**Density of states near the Fermi level and mean nearest-neighbour distance of films that contain gold**

The table that follows gathers 20 films that contain gold together with their density of states near the Fermi level and mean nearest-neighbour distance. The values are not measured but calculated, with PBE as implemented in GPAW 26.7.0.

```
crystal            crystal structure                     film  DOS within 0.2 eV of the Fermi level (states/eV per atom)  mean nearest-neighbour distance (Å)
LaAu2Si2(100)                 I4/mmm                    8.8 Å                                                       0.53                               2.6360
LiAuSn(10-10)                      –   8 Å, Sn at the surface                                                       0.31                               2.8303
AuMo6(111)                         –  13 Å, Au at the surface                                                       0.71                               2.6712
Ga4Au3Sn8(001)                     –  10 Å, Ga at the surface                                                       0.50                               2.7107
AgAu(11-20)                     R-3m                    5.8 Å                                                       0.29                               2.8077
InCuAuSb(11-20)                 P3m1                    8.6 Å                                                       0.54                               2.6748
CoAuSi2(110)                  Pmc2_1                    9.0 Å                                                       0.39                               2.3117
LaMgAlAu(110)                  F-43m                   10.2 Å                                                       0.69                               2.9428
Ga2Au(111)              antifluorite                   14.3 Å                                                       0.40                               2.6780
CrAu4(110)                      I4/m                    9.3 Å                                                       0.47                               2.8188
Mg2AgAu(111)                       –   7 Å, Mg at the surface                                                       0.40                               2.9209
AuPt2(111)                         –   7 Å, Pt at the surface                                                       1.35                               2.8786
Al3Cu5Au2(110)                     –  10 Å, Au at the surface                                                       0.32                               2.5724
Ta4Au(111)                         –  10 Å, Au at the surface                                                       1.17                               2.7462
CoAuAs2(11-20)                 P-3m1                    7.7 Å                                                       0.65                               2.4017
Na3Au2Hg(001)                      –   8 Å, Au at the surface                                                       0.36                               3.0372
AuSn4(001)                      Ccce                    6.7 Å                                                       0.56                               2.7360
Fe2CuAuBi2(001)                P-4m2                    7.6 Å                                                       1.04                               2.7035
Ga3Au4Sn(001)                      –  13 Å, Sn at the surface                                                       0.44                               2.6665
Li2MgAu2Sn(10-10)                  –   8 Å, Mg at the surface                                                       0.36                               2.7932
```

For these crystals, density of states near the Fermi level and mean nearest-neighbour distance seem to vary independently of one another. Of the crystals in the table, AuPt2(111) has the highest density of states near the Fermi level, 1.35 states/eV per atom, and AgAu(11-20) the lowest, 0.29 states/eV per atom.